Calculations with PBEsol in GPAW gave the distance to the site's neighbours, substitution energy and change in volume per atom of 12 antimony-doped crystals. The table below shows the results.

```
crystal     crystal structure                                                                defect  mean distance to neighbours (Å)  substitution energy (eV)  change in volume (%)
Si5Ge2SnC4                 R3                                            Sb-doped, cell of 24 atoms                            2.489                     1.495                   2.6
GeSn                     R-3m                                            Sb-doped, cell of 28 atoms                            2.763                     0.153                   0.4
BaCu2AsP                 I4mm                                            Sb-doped, cell of 25 atoms                            2.620                     0.352                   1.7
Ge                    diamond                                            Sb-doped, cell of 32 atoms                            2.650                     0.849                   2.2
SiGe4Sn3                 P3m1                                            Sb-doped, cell of 32 atoms                            2.728                     0.011                   2.1
Zn2SeS                    R3m                                            Sb-doped, cell of 28 atoms                            2.767                     2.871                   3.3
ZnCd5SeS5                  P2                                            Sb-doped, cell of 24 atoms                            2.716                     2.308                   2.5
SiGe                     Imm2                                            Sb-doped, cell of 32 atoms                            2.603                     0.740                   1.6
Te2S                       C2                                            Sb-doped, cell of 24 atoms                            2.546                    −0.030                  −1.2
RbKTiCl6                F-43m                                            Sb-doped, cell of 36 atoms                            2.503                     4.398                   2.2
MgGeP2                  I-42d                                            Sb-doped, cell of 32 atoms                            2.578                     1.461                   2.0
Ge3Sn                     R3m  Sb-doped, +0.5% biaxial strain in the (0001) plane, cell of 28 atoms                            2.696                     0.517                   1.1
```

The smallest change in volume per atom is found for Sb-doped Te2S, with −1.2 %. The largest is found for Sb-doped Zn2SeS, with 3.3 %. The table shows a tendency. The higher the substitution energy, the larger the change in volume per atom, in most cases. Sb-doped SiGe and Sb-doped SiGe4Sn3 are an exception. Sb-doped SiGe has the higher substitution energy (0.740 eV against 0.011 eV). Yet its change in volume per atom is smaller, at 1.6 % against 2.1 %. The energies refer to neutral defects, with atoms exchanged with the pure elements.